For 9 crystals that contain calcium, the table gives the minimum optical phonon frequency, volume per atom and band gap that r2SCAN+D3(BJ) calculations in the unnamed plane-wave code yield. Unlike the other columns, the mean atomic mass comes from the formula alone, not from the calculations.

| crystal | min. optical phonon at Γ (cm⁻¹) | volume per atom (Å³) | mean atomic mass (u) | band gap (eV) |
|---|---|---|---|---|
| Ca3Ag3Bi2P (P-6) | 51 | 23.53 | 99 | 0.0 |
| Ca2Al2Se5 (P-3m1) | 38 | 25.63 | 59 | 1.4 |
| CaBiAsO6 (P312) | 104 | 12.93 | 47 | 2.2 |
| Sr2CaMoO6 (I4/m) | -78 | 13.61 | 41 | 2.7 |
| Ca2ScTaO6 (P4/mmm) | -132 | 12.74 | 40 | 2.4 |
| SrCa2F6 (I4/mmm) | 107 | 14.17 | 31 | 7.8 |
| Ca2SiGeN4 (I-4) | 154 | 12.36 | 30 | 4.4 |
| CaTiO3 (R3c) | 95 | 11.19 | 27 | 3.2 |
| CaMgH4O4 (C2/m) | -317 | 9.18 | 13 | 4.9 |

In this table, the band gap and the minimum optical phonon frequency show no clear relation. Crystals that contain oxygen, 5 in this table, reach a mean minimum optical phonon frequency of -66 cm⁻¹, while the others average 88 cm⁻¹.

Where the table gives a negative frequency, the mode is in fact imaginary. The structure then does not sit at a stable point in this form. The results do not tell us whether each of these crystals can be made. Some are known only on paper.